### Minimum direct gap, transverse speed of sound, elastic constant C12 and elastic constant C13 calculated for crystals of four elements

The 6 crystals of four elements in the table below were treated with rVV10 in the unnamed code, and their calculated minimum direct gap, transverse speed of sound, elastic constant C12 and elastic constant C13 are listed.

```
crystal     structure  minimum direct gap (eV)  transverse speed of sound (km/s)  C12 (GPa)  C13 (GPa)
PbAs2Te2S2       R-3m                    0.360                              1.98      23.69       25.5
BaAlSiH          P3m1                    1.185                              3.18      29.34       23.9
SrAlSiH          P3m1                    1.299                              3.60      38.09       21.6
CaAlSiH          P3m1                    1.264                              4.11      47.19       22.3
SrCdPF         P4/nmm                    1.108                              2.35      24.34       36.4
CaCdPF         P4/nmm                    1.065                              2.32      27.78       39.5
```

Crystals with a higher elastic constant C12 generally have a higher transverse speed of sound as well. This tendency is not without exceptions. CaCdPF has a higher elastic constant C12 than SrCdPF (27.78 GPa against 24.34 GPa), yet its transverse speed of sound is lower (2.32 km/s against 2.35 km/s). The mean transverse speed of sound is 3.63 km/s for the 3 crystals that contain silicon and 2.22 km/s for those that do not.